Crystals that contain copper: volume per atom, density of states near the Fermi level and density

For 10 crystals that contain copper, the volume per atom, density of states near the Fermi level and density were calculated with r2SCAN using VASP, and the results are collected in the table below.

| crystal | structure | volume per atom (Å³) | DOS within 0.2 eV of the Fermi level (states/eV per atom) | density (g/cm³) |
|---|---|---|---|---|
| Cu6RhIr | P-6m2 | 12.2 | 0.8 | 11.47 |
| AlCu2W | P4/mmm | 13.1 | 0.2 | 10.70 |
| CuAg2Sn | Heusler | 17.5 | 0.2 | 9.45 |
| Cu2AgGe | Heusler | 14.2 | 0.2 | 9.00 |
| In2Cu | CdI2 type | 20.5 | 0.3 | 7.90 |
| Ti3Cu5Mo2 | P3m1 | 14.2 | 0.9 | 7.66 |
| CuBiH4 | R-3m | 10.3 | 0.2 | 7.42 |
| CeZnCuO4 | I4mm | 12.0 | 0.1 | 6.58 |
| InCuTe2 | R3m | 30.3 | 0.1 | 5.95 |
| Ca2CuO3 | Immm | 12.5 | 0.1 | 4.25 |

At 30.3 Å³, the volume per atom of InCuTe2 exceeds that of every other entry, and at 10.3 Å³, the volume per atom of CuBiH4 is below all the rest. In this table the density of states near the Fermi level and the volume per atom vary without any obvious connection to one another.